**Table: work function, band gap, surface energy and mean nearest-neighbour distance of films that contain tellurium**

This table covers 8 films that contain tellurium. It shows work function, band gap, surface energy and mean nearest-neighbour distance. These were computed with LDA, using GPAW.

| crystal | crystal structure | film | work function (eV) | band gap (eV) | surface energy (J/m²) | mean nearest-neighbour distance (Å) |
|---|---|---|---|---|---|---|
| MnZnTe2(001) | Pnnm | 6.3 Å | 4.815 | 0.000 | 0.57 | 2.5741 |
| CrAgTeSe(11-20) | R3m | 5.6 Å | 5.052 | 0.000 | 0.61 | 2.5098 |
| Pb2TeSe(11-20) | R-3m | 6.6 Å | 4.674 | 0.000 | 0.61 | 2.9814 |
| Rb2PdTe2(100) | Immm | 6.0 Å | 3.289 | 0.000 | 0.63 | 2.9127 |
| Ga2GeTe(11-20) | R3m | 6.2 Å | 4.934 | 0.000 | 0.64 | 2.5045 |
| ScCoTeSe(11-20) | P3m1 | 3.7 Å | 4.691 | 0.000 | 0.69 | 2.4153 |
| PtTe2(11-20) | CdI2 type | 4.1 Å | 4.434 | 0.000 | 0.82 | 2.5220 |
| Pt2TeSeS2(010) | Cm | 7.5 Å | 5.358 | 0.000 | 1.26 | 2.3794 |

Pb2TeSe(11-20) has the largest mean nearest-neighbour distance, at 2.9814 Å. Pt2TeSeS2(010) has the smallest, at 2.3794 Å. Sort the crystals by work function. The mean nearest-neighbour distance then mostly falls along the list. So a larger work function tends to go with a smaller mean nearest-neighbour distance. The tendency does not hold for CrAgTeSe(11-20) and ScCoTeSe(11-20). The work function is 5.052 eV for CrAgTeSe(11-20) and 4.691 eV for ScCoTeSe(11-20). The mean nearest-neighbour distance is 2.5098 Å for CrAgTeSe(11-20) and 2.4153 Å for ScCoTeSe(11-20), so larger for CrAgTeSe(11-20).